The table lists the density of states near the Fermi level and maximum atomic spin moment of 14 point defects in crystals that contain iron, all calculated with PBEsol in GPAW.

| crystal | crystal structure | defect | DOS within 0.4 eV of the Fermi level (states/eV per atom) | max. spin moment of an atom (μB) |
|---|---|---|---|---|
| KFe2As2 | I4/mmm | Co-doped, cell of 25 atoms | 0.750 | 1.214 |
| YHfFe4 | F-43m | Hf vacancy, cell of 23 atoms | 1.019 | 1.794 |
| Ba2NbFeO6 | P4/mmm | Ar interstitial, cell of 31 atoms | 0.210 | 3.259 |
| Fe2B | I4/mcm | B-on-Fe antisite, cell of 24 atoms | 0.872 | 1.780 |
| AlFe2B2 | Cmmm | 10% C | 0.483 | 1.263 |
| FeCo3 | Cu3Au type | Fe-on-Co antisite, cell of 32 atoms | 1.211 | 2.491 |
| Fe3Co | P4/mmm | 12.5% Mn | 0.833 | 2.498 |
| AlFe3H | Pm-3m | 14.3% Cd | 0.710 | 2.112 |
| Fe | bcc | 3.12% Ta | 0.884 | 2.297 |
| Fe3Sn | Fm-3m | Fe vacancy (next to 4 Fe and 4 Sn), cell of 31 atoms | 0.886 | 2.545 |
| SrFeO2 | P4/mmm | Bi-doped, cell of 32 atoms | 0.452 | 2.993 |
| AlFe3Co2 | P4/mmm | C interstitial, cell of 25 atoms | 0.883 | 2.599 |
| FeNiB2 | Amm2 | Ag-doped, cell of 24 atoms | 0.453 | 1.133 |
| Fe2Ni5Pt | Cmmm | 25% Ru | 1.076 | 2.938 |

At the top of the range in maximum atomic spin moment stands the Ar interstitial in Ba2NbFeO6 with 3.259 μB. At the bottom stands Ag-doped FeNiB2 with 1.133 μB. In this set, the maximum atomic spin moment does not follow the density of states near the Fermi level in any recognizable way. Bi-doped SrFeO2 and Ag-doped FeNiB2 have nearly the same density of states near the Fermi level, 0.452 states/eV per atom and 0.453 states/eV per atom, but their maximum atomic spin moment differs clearly: 2.993 μB against 1.133 μB.